**Calculated linear thermal expansion coefficient at 300 K, elastic constant C44 and minimum optical phonon frequency of crystals of three elements**

This table holds 8 crystals of three elements. Each row gives the linear thermal expansion coefficient at 300 K, elastic constant C44 and minimum optical phonon frequency, calculated with PBEsol in VASP.

```
crystal                linear thermal expansion at 300 K (×10⁻⁶/K)  C44 (GPa)  min. optical phonon at Γ (cm⁻¹)
Sc2CdSe4 (I-4)                                                 8.5      11.50                             47.7
K2PtBr4 (P4/mmm)                                              46.7       5.96                             47.8
BiPO4 (I4_1/a)                                                10.0      37.55                             80.8
In4AsN3 (P-43m)                                                5.1      48.76                             81.2
TiInAu2 (Heusler)                                             14.7      69.38                             84.1
ZrCO4 (I4_1/amd)                                               4.5     126.47                            118.4
NaTlO2 (R-3m)                                                 17.0      35.32                            132.3
ZrPdSi (half-Heusler)                                          7.0      76.23                            228.3
```

ZrPdSi has the highest minimum optical phonon frequency in the table, at 228.3 cm⁻¹. Sc2CdSe4 has the lowest, at 47.7 cm⁻¹. As a rule, a higher minimum optical phonon frequency comes with a higher elastic constant C44. The rule is a tendency, not a law. An exception is NaTlO2 against In4AsN3: NaTlO2 has the higher minimum optical phonon frequency of the two (132.3 cm⁻¹ against 81.2 cm⁻¹), yet its elastic constant C44 of 35.32 GPa is lower than that of In4AsN3 (48.76 GPa).